**Table of formation energy, density, volume per atom and density of states near the Fermi level for crystals that contain molybdenum**

Here are 14 crystals that contain molybdenum with their formation energy, density, volume per atom and density of states near the Fermi level. The values come from rev-vdW-DF2 calculations run in VASP.

\begin{tabular}{lrrrr}
\hline
crystal & formation energy (eV/atom) & density (g/cm³) & volume per atom (Å³) & DOS within 0.2 eV of the Fermi level (states/eV per atom) \\
\hline
ZrMoTe2Se2 (Pm) & -0.65 & 6.8 & 24.598 & 0.55 \\
VMoTe2Se2 (P3m1) & -0.48 & 6.9 & 22.627 & 0.30 \\
PtMoSe4 (P2/m) & -0.26 & 7.9 & 21.191 & 0.61 \\
NbMoSe3S (P3m1) & -0.83 & 6.2 & 20.482 & 0.46 \\
ReMoSe4 (Cm) & -0.40 & 8.1 & 20.338 & 0.43 \\
Ti2MoSe4S2 (P3m1) & -1.01 & 5.3 & 20.039 & 0.31 \\
Mo3Sn2Pb2C3 (P3m1) & 0.46 & 8.4 & 19.321 & 0.49 \\
ZrVMoS6 (P3m1) & -1.09 & 4.2 & 18.749 & 0.36 \\
TaMoS4 (P-6m2) & -1.10 & 6.0 & 18.622 & 0.39 \\
ReMoSeS3 (P3m1) & -0.62 & 6.8 & 18.523 & 0.53 \\
PtMoS4 (C2/m) & -0.47 & 6.3 & 18.514 & 0.53 \\
ReMoS4 (Cm) & -0.73 & 6.4 & 17.644 & 0.46 \\
WMoP2Cl2 (P-6m2) & -0.09 & 6.6 & 17.329 & 0.70 \\
Ru3Mo (Pmmm) & 0.07 & 11.7 & 14.119 & 1.00 \\
\hline
\end{tabular}

As a rule, though with exceptions, the density is higher where the formation energy is higher. PtMoS4 and ZrMoTe2Se2 go against this. PtMoS4 has the higher formation energy of the two (-0.47 eV/atom against -0.65 eV/atom), yet its density is lower: 6.3 g/cm³ against 6.8 g/cm³.

The same thing happens with WMoP2Cl2 and VMoTe2Se2. With -0.09 eV/atom, WMoP2Cl2 has the higher formation energy (against -0.48 eV/atom for VMoTe2Se2), but its density is lower: 6.6 g/cm³ against 6.9 g/cm³. Of all the crystals here, TaMoS4 has the lowest formation energy, -1.10 eV/atom, and Mo3Sn2Pb2C3 the highest, 0.46 eV/atom. 7 of the crystals contain sulfur. Their formation energy averages -0.84 eV/atom, while the others come to -0.19 eV/atom.